Computed band gap, surface energy, ionisation energy and electron affinity of some films that contain sulfur

For 13 films that contain sulfur, the following table gives the band gap, surface energy, ionisation energy and electron affinity. All values were calculated with PBEsol, using the unnamed code.

| crystal | crystal structure | film | band gap (eV) | surface energy (J/m²) | ionisation energy (eV) | electron affinity (eV) |
|---|---|---|---|---|---|---|
| SiS2(110) | I-42d | 7.8 Å | 2.282 | 0.7 | 6.71 | 4.426 |
| MgZn4SeS4(11-20) | R3m | 5.8 Å | 2.393 | 0.5 | 5.90 | 3.511 |
| MgZn4Se4S(11-20) | R3m | 8.0 Å | 2.126 | 0.4 | 5.85 | 3.720 |
| Zn2Cd2SeS3(11-20) | R3m | 6.0 Å | 1.868 | 0.4 | 5.83 | 3.965 |
| Cd4Se3S(010) | Cm | 10.6 Å | 1.460 | 0.3 | 5.82 | 4.362 |
| MgCdHg3S5(100) | Imm2 | 4.1 Å | 1.546 | 0.3 | 5.76 | 4.211 |
| ZnHgSeS(11-20) | R3m | 4.1 Å | 1.722 | 0.3 | 5.70 | 3.983 |
| AlCu2BS4(100) | I-4 | 10.1 Å | 0.635 | 1.2 | 5.68 | 5.045 |
| GaAg2BS4(100) | I-4 | 8.2 Å | 1.488 | 0.7 | 5.66 | 4.168 |
| Sc2TeS2(010) | Immm | 7.6 Å | 1.036 | 0.4 | 5.33 | 4.291 |
| Ag2GeTeS2(010) | Imm2 | 5.9 Å | 0.407 | 0.3 | 5.05 | 4.640 |
| SrS3(100) | Aea2 | 10.1 Å | 0.953 | 0.3 | 4.46 | 3.511 |
| CuBiS2(100) | Pnma | 6.2 Å | 0.712 | 0.3 | 4.23 | 3.517 |

On the whole, the band gap is larger where the ionisation energy is higher, though the tendency is not without exceptions. Not every pair fits, however. For Cd4Se3S(010) and ZnHgSeS(11-20) the ionisation energy is 5.82 eV and 5.70 eV, and the band gap is 1.460 eV and 1.722 eV, so the higher ionisation energy here goes with the smaller band gap. Of all the crystals listed, MgZn4SeS4(11-20) has the largest band gap (2.393 eV) and Ag2GeTeS2(010) the smallest (0.407 eV).